The table below has 9 films that contain thallium in it. The columns are band gap, mean nearest-neighbour distance, surface energy and ionisation energy. None of it is measured. It all comes from PBEsol runs in the unnamed plane-wave code.

```
crystal         crystal structure    film  band gap (eV)  mean nearest-neighbour distance (Å)  surface energy (J/m²)  ionisation energy (eV)
RbTlTe(010)                  Pnma   7.7 Å          1.075                                 3.21                  0.211                     3.9
TlBi(110)             zinc blende   4.8 Å          0.372                                 2.94                  0.223                     4.3
TlAgTe(010)                  Pnma   7.3 Å          0.516                                 2.88                  0.294                     4.5
TlAgSe(010)                  Pnma   4.6 Å          0.628                                 2.68                  0.294                     4.1
InTlS2(100)                I4/mcm  15.5 Å          0.869                                 2.68                  0.198                     5.7
ScTlS2(11-20)            P6_3/mmc   7.5 Å          1.659                                 2.59                  0.605                     4.8
In2TlP3(11-20)               P3m1   4.2 Å          1.548                                 2.50                  0.505                     5.3
VTl2CS(11-20)               P-6m2   3.5 Å          0.332                                 2.28                  0.683                     3.6
VTlO3(010)                   Pbcm   5.5 Å          3.096                                 1.85                  0.211                     7.1
```

Put the band gap next to the ionisation energy. Mostly, when one goes up, so does the other. Here's an exception. The band gap of RbTlTe(010), 1.075 eV, is larger than the 0.516 eV of TlAgTe(010). Even so, the ionisation energy of RbTlTe(010) is lower: 3.9 eV, where TlAgTe(010) has 4.5 eV. The band gap runs from 0.332 eV for VTl2CS(11-20) up to 3.096 eV for VTlO3(010).